**Crystals of space group Imm2: computed mean nearest-neighbour distance and transverse speed of sound**

For 10 crystals of space group Imm2 we compute the mean nearest-neighbour distance and transverse speed of sound with PET-OMAD-S+D3(BJ) in UPET. The table gives the values.

| crystal | mean nearest-neighbour distance (Å) | transverse speed of sound (km/s) |
|---|---|---|
| Al4GaP5 | 2.34 | 3.93 |
| Al6GaAs6P | 2.42 | 3.09 |
| Ga5As2P3 | 2.35 | 2.98 |
| Ga5As3P2 | 2.36 | 2.82 |
| In5As2P3 | 2.54 | 2.33 |
| Zn5Te2Se2S | 2.43 | 2.19 |
| AlIn2SbAs2 | 2.57 | 2.17 |
| In3SbAsP | 2.61 | 1.98 |
| ZnCd2Te3 | 2.66 | 1.64 |
| ZnHg2Te3 | 2.66 | 1.33 |

The table shows a tendency for the mean nearest-neighbour distance to decrease as the transverse speed of sound increases. Al6GaAs6P departs from this tendency. Its transverse speed of sound is higher than that of Ga5As2P3 (3.09 km/s against 2.98 km/s), but its mean nearest-neighbour distance is larger (2.42 Å against 2.35 Å).